**Calculated elastic constant C11 and lattice parameter a of crystals of space group P3m1 that contain selenium**

Using the unnamed code at the PBE+D3(BJ) level, we calculated the elastic constant C11 and lattice parameter a of 12 crystals of space group P3m1 that contain selenium. The results are tabulated below.

| crystal | C11 (GPa) | a (Å) |
|---|---|---|
| TaWSeS3 | 212.1 | 3.260 |
| SiSeS | 182.6 | 3.372 |
| WSnSeS3 | 140.0 | 3.398 |
| TiSeS | 125.1 | 3.417 |
| ZrTiSe2S2 | 117.7 | 3.556 |
| TaBiSe2S2 | 111.2 | 3.488 |
| TiTeSe | 96.0 | 3.579 |
| Sb2TeSe | 91.9 | 4.190 |
| HfTeSe | 87.9 | 3.798 |
| Ga4Te2SeS | 81.1 | 3.902 |
| GaIn3Se4 | 67.8 | 3.966 |
| In4TeSeS2 | 63.1 | 4.036 |

- Of the crystals listed, Sb2TeSe has the largest lattice parameter a (4.190 Å) and TaWSeS3 the smallest (3.260 Å).
- On the whole, the lattice parameter a tends to fall as the elastic constant C11 rises.
- Sb2TeSe and Ga4Te2SeS go against this tendency. Sb2TeSe has the higher elastic constant C11 (91.9 GPa against 81.1 GPa), yet its lattice parameter a is larger (4.190 Å against 3.902 Å).
- For the 5 entries that contain tellurium, the mean lattice parameter a comes to 3.901 Å. For all other entries it is 3.494 Å.